The table lists the Poisson's ratio, density and elastic constant C33 of 9 crystals that contain carbon, calculated with PET-OMat-S in UPET 0.3.1. Some of these crystals exist only on paper, and calculations like these do not show which can be made.

| crystal | Poisson's ratio | density (g/cm³) | C33 (GPa) |
|---|---|---|---|
| MnNiC2O6 (R-3) | 0.292 | 3.867 | 131.35 |
| Si4Ge2SnC3 (I-4m2) | 0.256 | 4.401 | 193.03 |
| ZrSi5SnC5 (P3) | 0.321 | 4.482 | 391.27 |
| Ge3C (P-4m2) | 0.273 | 5.477 | 139.02 |
| HfAlSiC (R3m) | 0.344 | 7.034 | 257.49 |
| TiWCN (R3m) | 0.300 | 10.489 | 470.27 |
| Hf3V2CN4 (R-3m) | 0.261 | 10.972 | 417.63 |
| Hf5CN4 (R-3m) | 0.252 | 13.464 | 411.12 |
| HfTa3C4 (P4/mmm) | 0.235 | 13.877 | 628.88 |

Where the elastic constant C33 is higher, the density tends to be higher as well. Compare TiWCN and Hf5CN4: TiWCN has the higher elastic constant C33 (470.27 GPa, 411.12 GPa), but the lower density (10.489 g/cm³, 13.464 g/cm³). The mean elastic constant C33 is 428.78 GPa among the 4 crystals that contain hafnium and 264.99 GPa among the rest. HfTa3C4 has the highest elastic constant C33 in the table, 628.88 GPa. MnNiC2O6 has the lowest elastic constant C33, 131.35 GPa.